This table summarises the surface energy and density of states near the Fermi level of 10 films with (101) faces that contain molybdenum. Each value comes from an r2SCAN calculation run in VASP 6.6.1.

```
crystal         crystal structure    film  surface energy (J/m²)  DOS within 0.2 eV of the Fermi level (states/eV per atom)
TaMoN(101)                 P4/nmm   8.6 Å                  3.386                                                      0.486
Ti2MoGe2(101)              P4/mbm  12.3 Å                  2.189                                                      0.587
Ta5W4Mo(101)               P4/mmm  12.6 Å                  3.555                                                      0.687
VMo4Si2Ge(101)             I4/mcm   6.5 Å                  2.222                                                      0.704
Ta3WMo2(101)               P4/mmm   9.1 Å                  3.328                                                      0.799
WMo8(101)                  I4/mmm   8.9 Å                  3.445                                                      0.818
Ta2Mo5(101)                I4/mmm   9.4 Å                  3.596                                                      0.967
Ni4Mo(101)                   I4/m   8.9 Å                  2.964                                                      0.985
TiNb2Mo3(101)              P4/mmm  12.0 Å                  2.828                                                      1.036
NiMo2(101)                 I4/mcm   7.4 Å                  2.842                                                      1.048
```

In this table, the surface energy and the density of states near the Fermi level show no clear relationship. NiMo2(101) tops the table for density of states near the Fermi level with 1.048 states/eV per atom, while TaMoN(101) comes last with 0.486 states/eV per atom.